The following table holds calculated values of the maximum gap near the Fermi level and maximum shift of a host atom for 12 copper interstitials. The calculations were done with PBEsol in the unnamed plane-wave code.

| crystal | crystal structure | defect | max. gap near the Fermi level (eV) | max. shift of a host atom (Å) |
|---|---|---|---|---|
| Cd2AsP3 | C2 | Cu interstitial, cell of 25 atoms | 0.3 | 2.6 |
| CsAg2I3 | Cmcm | Cu interstitial, cell of 25 atoms | 1.3 | 1.4 |
| K2CO3 | C2/c | Cu interstitial, cell of 37 atoms | 1.6 | 1.4 |
| ScNbPb2O6 | Amm2 | Cu interstitial, cell of 31 atoms | 0.9 | 0.8 |
| Tl2SiF6 | Fm-3m | Cu interstitial, cell of 37 atoms | 1.6 | 0.5 |
| Pb6Te2Se3S | P3m1 | Cu interstitial, cell of 49 atoms | 0.3 | 0.4 |
| SnSiO4 | C222_1 | Cu interstitial, cell of 25 atoms | 1.5 | 0.2 |
| ZrHf2TiO8 | P-42m | Cu interstitial, cell of 49 atoms | 2.4 | 0.1 |
| Al2In3P5 | Imm2 | Cu interstitial, cell of 31 atoms | 1.2 | 0.1 |
| ThSO | P4/nmm | Cu interstitial, cell of 25 atoms | 0.7 | 0.1 |
| Ga2AsP | Pm | Cu interstitial, cell of 25 atoms | 0.3 | 0.1 |
| AlP | zinc blende | Cu interstitial, cell of 55 atoms | 1.4 | 0.1 |

In this table, the maximum shift of a host atom does not follow the maximum gap near the Fermi level in any clear way.